The table lists the Debye temperature, bulk modulus and shear modulus of 9 crystals that contain zirconium, as calculated with PET-OMat-S in UPET.

| crystal | structure | elastic Debye temperature (K) | bulk modulus (GPa) | shear modulus (GPa) |
|---|---|---|---|---|
| ZrCuPb2 | P4/nmm | 134 | 77 | 13.3 |
| Sc2ZrNbAg4 | Pmm2 | 241 | 92 | 28.1 |
| Zr6GeBi2 | P-62m | 273 | 100 | 45.4 |
| ZrHfSiGe | P2_1/m | 367 | 130 | 71.9 |
| BaZrAl2O6 | P4/mmm | 663 | 184 | 114.5 |
| Zr3CN2 | I4/mmm | 660 | 232 | 149.7 |
| Zr5HfC2N4 | Pm | 611 | 233 | 146.5 |
| ZrO2 | fluorite | 616 | 236 | 104.5 |
| ZrHf6TiN8 | Fm-3m | 498 | 252 | 137.5 |

The highest shear modulus in the table is found for Zr3CN2 (149.7 GPa), the lowest for ZrCuPb2 (13.3 GPa). Where the shear modulus is higher, the Debye temperature is, as a rule, higher too. This tendency is not followed by Zr5HfC2N4 and BaZrAl2O6. Although Zr5HfC2N4 has the higher shear modulus (146.5 GPa against 114.5 GPa), its Debye temperature is lower (611 K against 663 K). The tendency is likewise not followed by ZrHf6TiN8 and ZrO2. The higher shear modulus is found for ZrHf6TiN8 (137.5 GPa, compared with 104.5 GPa for ZrO2), while the Debye temperature of ZrHf6TiN8, 498 K, is lower than that of ZrO2, 616 K. Averaged over the 3 crystals that contain nitrogen, the shear modulus is 144.6 GPa. For the other crystals the average is 63.0 GPa.